# Summary of band gap and formation energy across crystals of space group P-42_1m that contain oxygen

Calculated band gap and formation energy for 10 crystals of space group P-42_1m that contain oxygen are tabulated here. Method: PBE, program: GPAW. The mean atomic mass follows directly from the formula and is not a calculated value.

| crystal | band gap (eV) | formation energy (eV/atom) | mean atomic mass (u) |
|---|---|---|---|
| PtIrO4 | 0.000 | −0.607 | 75.2 |
| HfSnO4 | 2.442 | −2.513 | 60.2 |
| TaNbO4 | 0.000 | −2.558 | 56.3 |
| HfSiO4 | 3.171 | −2.834 | 45.1 |
| NbVO4 | 0.000 | −2.508 | 34.6 |
| TiNbO4 | 0.000 | −2.782 | 34.1 |
| MgNb2O6 | 2.522 | −2.725 | 34.0 |
| ZrSiO4 | 2.742 | −2.818 | 30.6 |
| TiVO4 | 0.000 | −2.622 | 27.1 |
| TiSiO4 | 1.619 | −2.694 | 23.3 |

Going down the group in TiSiO4 1.619 eV, ZrSiO4 2.742 eV, HfSiO4 3.171 eV, the band gap goes up at each step. Crystals with a higher formation energy mostly have a smaller band gap. Not every pair follows this. For HfSnO4 the formation energy is −2.513 eV/atom, for TiNbO4 it is −2.782 eV/atom, yet the band gap of HfSnO4, at 2.442 eV, is larger than the 0.000 eV of TiNbO4.